We calculate the volume per atom and density of 20 crystals of space group P-3m1 that contain arsenic with PBE in the unnamed plane-wave code and collect the values in the table below. We obtain the mean atomic mass from the formula, not from the calculations.

| crystal | mean atomic mass (u) | volume per atom (Å³) | density (g/cm³) |
|---|---|---|---|
| Ba3As2 | 112 | 38.49 | 4.8 |
| Sn2As3 | 92 | 25.49 | 6.0 |
| CaHfAs2 | 92 | 23.56 | 6.5 |
| Cd2As3 | 90 | 23.02 | 6.5 |
| As2Se | 76 | 24.10 | 5.3 |
| As | 75 | 33.91 | 3.7 |
| Sc2As3Se3 | 69 | 27.59 | 4.1 |
| AlAs5 | 67 | 23.97 | 4.6 |
| K2As3 | 61 | 31.28 | 3.2 |
| InB2As3 | 60 | 19.06 | 5.2 |
| As3S2 | 58 | 25.21 | 3.8 |
| Si2As3 | 56 | 26.70 | 3.5 |
| Al2As3 | 56 | 19.28 | 4.8 |
| Ga3AsN2 | 52 | 12.96 | 6.7 |
| Sc2Al3As3 | 49 | 20.17 | 4.1 |
| B2As3 | 49 | 15.58 | 5.3 |
| Si3As2 | 47 | 18.87 | 4.1 |
| As2F3 | 41 | 16.59 | 4.1 |
| B3As2 | 36 | 11.90 | 5.1 |
| Be3As2 | 35 | 13.72 | 4.3 |

Crystals with a higher mean atomic mass mostly have a larger volume per atom as well. CaHfAs2 and K2As3 go against this tendency: CaHfAs2 has the higher mean atomic mass (92 u against 61 u), yet its volume per atom is smaller (23.56 Å³ against 31.28 Å³). Since PBE usually gives slightly larger volumes than measured, the calculated densities tend to be slightly low.